Table of distance to the site's neighbours, change in volume per atom and substitution energy for point defects in crystals that contain aluminium

The calculations used PBE as implemented in the unnamed plane-wave code. They were carried out for 9 point defects in crystals that contain aluminium. The table gives the resulting distance to the site's neighbours, change in volume per atom and substitution energy.

| crystal | crystal structure | defect | mean distance to neighbours (Å) | change in volume (%) | substitution energy (eV) |
|---|---|---|---|---|---|
| Al2O3 | R-3c | P-doped, cell of 40 atoms | 2.21 | 5.0 | 9.8 |
| AlGa3O6 | R3 | Sn-doped, cell of 40 atoms | 2.15 | 3.0 | 2.7 |
| ScAl3C3 | P6_3/mmc | Pb-doped, cell of 56 atoms | 2.25 | 1.6 | 4.2 |
| AlGaCu2Se4 | I-4 | Te-doped, cell of 32 atoms | 2.59 | 1.5 | 0.6 |
| Al4Cu3 | C2/m | Cd-doped, cell of 35 atoms | 2.80 | 1.1 | 0.7 |
| AlNi | R-3m | Cu-doped, +1.6% biaxial strain in the (0001) plane, cell of 32 atoms | 2.66 | 0.5 | 0.6 |
| Al4SbAs2P | P-42m | Se-doped, cell of 64 atoms | 2.61 | 0.4 | 0.4 |
| AlGaIn5N7 | R3m | C-doped, cell of 42 atoms | 2.17 | 0.3 | 2.8 |
| TiTaAl4 | Amm2 | Ge-doped, cell of 36 atoms | 2.86 | 0.0 | 0.5 |

The table shows a tendency. A higher substitution energy usually comes with a smaller distance to the site's neighbours. Compare P-doped Al2O3 with Sn-doped AlGa3O6. P-doped Al2O3 has the higher substitution energy of the two, 9.8 eV against 2.7 eV. Its distance to the site's neighbours is still larger, 2.21 Å against 2.15 Å. This pair is an exception. A further exception involves Cd-doped Al4Cu3 and Se-doped Al4SbAs2P. The substitution energy is 0.7 eV for Cd-doped Al4Cu3 and 0.4 eV for Se-doped Al4SbAs2P. So Cd-doped Al4Cu3 has the higher substitution energy. Its distance to the site's neighbours of 2.80 Å is nevertheless larger than the 2.61 Å of Se-doped Al4SbAs2P. Split the table into the 3 crystals that contain gallium and the others. The mean distance to the site's neighbours is 2.30 Å in the first group. It is 2.56 Å in the second. Sorted by distance to the site's neighbours, the table starts with Sn-doped AlGa3O6 at 2.15 Å. It ends with Ge-doped TiTaAl4 at 2.86 Å. The defects are neutral. Their energies refer to atoms exchanged with the pure elements.